What the table holds is the surface energy and mean nearest-neighbour distance of 11 films with (010) faces, and every value comes from a MACE-MPA-0 calculation run in MACE.

```
crystal	crystal structure	film	surface energy (J/m²)	mean nearest-neighbour distance (Å)
VCrAs2(010)	Pmc2_1	18.5 Å	1.668	2.4128
Cu2GeSe3(010)	Imm2	5.8 Å	0.272	2.3726
AlIn2Cu3O6(010)	C2/m	14.2 Å	0.983	1.9148
In2Pd(010)	I4/mmm	9.1 Å	0.523	2.8801
TaW(010)	Cmmm	9.2 Å	2.772	2.7614
CdSb(010)	Pbca	4.1 Å	0.255	2.8662
ScInN2(010)	C2/m	8.2 Å	1.901	2.1772
TiNiGe(010)	Pnma	5.6 Å	2.034	2.4186
WMo(010)	Cmmm	8.9 Å	3.031	2.6951
Si2Ge3Pb(010)	Imm2	12.2 Å	0.815	2.4650
Pt2SiGe(010)	P2_1/m	5.5 Å	1.200	2.4304
```

Sorting these crystals by mean nearest-neighbour distance tells us nothing clear about their surface energy. If we look down the mean nearest-neighbour distance column, In2Pd(010) has the largest mean nearest-neighbour distance, 2.8801 Å, while AlIn2Cu3O6(010) has the smallest mean nearest-neighbour distance, 1.9148 Å.